This table lists the volume per atom and maximum zone-centre phonon frequency without LO shift of 7 crystals that contain ruthenium, calculated with PET-OMat-S in UPET.

\begin{tabular}{lrr}
\hline
crystal & volume per atom (Å³) & max. phonon at Γ, no LO shift (cm⁻¹) \\
\hline
NbRu2Mo (P4mm) & 15.77 & 216.55 \\
NiCuRu (Fmm2) & 12.53 & 245.93 \\
TaRu2W (Heusler) & 15.57 & 120.52 \\
IrRu3 (Cu3Au type) & 13.96 & 158.20 \\
Ru4AsP (P4mm) & 14.34 & 444.48 \\
Ba2VRuO6 (P4/mmm) & 13.04 & 582.99 \\
RuW3N4 (P3m1) & 11.77 & 706.34 \\
\hline
\end{tabular}

The maximum zone-centre phonon frequency without LO shift ranges from 120.52 cm⁻¹ for TaRu2W up to 706.34 cm⁻¹ for RuW3N4. There is a general tendency here: the volume per atom is mostly smaller where the maximum zone-centre phonon frequency without LO shift is higher. NbRu2Mo doesn't follow this tendency: its maximum zone-centre phonon frequency without LO shift is higher than that of TaRu2W (216.55 cm⁻¹ against 120.52 cm⁻¹), yet its volume per atom is larger (15.77 Å³ against 15.57 Å³).